This table holds formation energy and mean nearest-neighbour distance for 12 crystals of three elements. The values come from PBE+D3(BJ) calculations run in VASP.

| crystal | structure | formation energy (eV/atom) | mean nearest-neighbour distance (Å) |
|---|---|---|---|
| Sn2SeS3 | Pmc2_1 | -0.4812 | 2.606 |
| HgPtSb3 | I4mm | 0.0994 | 2.851 |
| AlInO2 | P4/mmm | -1.5306 | 2.069 |
| CdSnO2 | P4mm | -1.0241 | 2.221 |
| CuSbSe2 | Pmn2_1 | -0.0335 | 2.637 |
| VMo3S8 | Pmm2 | -0.9975 | 2.374 |
| AlBN2 | Amm2 | -0.8231 | 1.560 |
| BiSb5Te6 | P3m1 | -0.1267 | 3.032 |
| SbSeI | Pnma | -0.4767 | 2.819 |
| VOF3 | P2_1/c | -2.5889 | 1.714 |
| WMoS4 | Pmn2_1 | -0.7935 | 2.409 |
| Sn2Se3S | C2/m | -0.4037 | 2.680 |

There is a tendency for the formation energy to be higher in crystals whose mean nearest-neighbour distance is larger. An exception appears with AlInO2 (mean nearest-neighbour distance 2.069 Å, formation energy -1.5306 eV/atom) and AlBN2 (mean nearest-neighbour distance 1.560 Å, formation energy -0.8231 eV/atom): the crystal with the larger mean nearest-neighbour distance, AlInO2, has the lower formation energy. The largest mean nearest-neighbour distance in the table belongs to BiSb5Te6, at 3.032 Å. At the other end is AlBN2, with 1.560 Å.